Work function, mean nearest-neighbour distance, density of states near the Fermi level and net spin moment per atom for a set of films with (100) faces

Below are work function, mean nearest-neighbour distance, density of states near the Fermi level and net spin moment per atom for 13 films with (100) faces. These are calculated values, obtained with PBEsol in the unnamed code.

```
crystal           crystal structure                     film  work function (eV)  mean nearest-neighbour distance (Å)  DOS within 0.2 eV of the Fermi level (states/eV per atom)  net moment per atom (μB)
CoRh(100)                      C2/m                    4.2 Å               5.172                                 2.44                                                      1.145                       1.3
V5Se2O8(100)                      –  11 Å, Se at the surface               5.118                                 1.91                                                      0.460                       0.3
CoCu2(100)                     C2/m                    6.1 Å               5.064                                 2.47                                                      1.122                       0.5
FeCoB2(100)                   I-4m2                    5.8 Å               5.042                                 1.91                                                      0.699                       0.4
MnGa2Ni4W(100)                    –    8 Å, W at the surface               4.813                                 2.47                                                      0.912                       0.4
FeCoTe2(100)                   Imm2                    7.9 Å               4.575                                 2.44                                                      0.815                       0.4
CoRuSi2(100)                   P2_1                   13.7 Å               4.526                                 2.31                                                      0.518                       0.1
FeCo8(100)                   I4/mmm                    3.7 Å               4.460                                 2.30                                                      1.561                       1.9
V2Mn5Fe3B10(100)                  –    7 Å, V at the surface               4.436                                 1.93                                                      0.689                       0.8
Fe4Ni(100)                        –  12 Å, Fe at the surface               4.245                                 2.38                                                      1.126                       2.2
Sr2NbRuO6(100)                 I4/m                   11.1 Å               4.024                                 2.05                                                      0.323                       0.1
YMn2GeC(100)                   Cmcm                    3.7 Å               4.000                                 2.03                                                      0.900                       0.7
LaYFe2Si2(100)                    –    8 Å, Y at the surface               3.331                                 2.40                                                      0.832                       0.4
```

CoRh(100) and LaYFe2Si2(100) mark the two ends of the work function range. The value is 5.172 eV for CoRh(100) and 3.331 eV for LaYFe2Si2(100). Knowing the work function of a crystal here says little about its mean nearest-neighbour distance.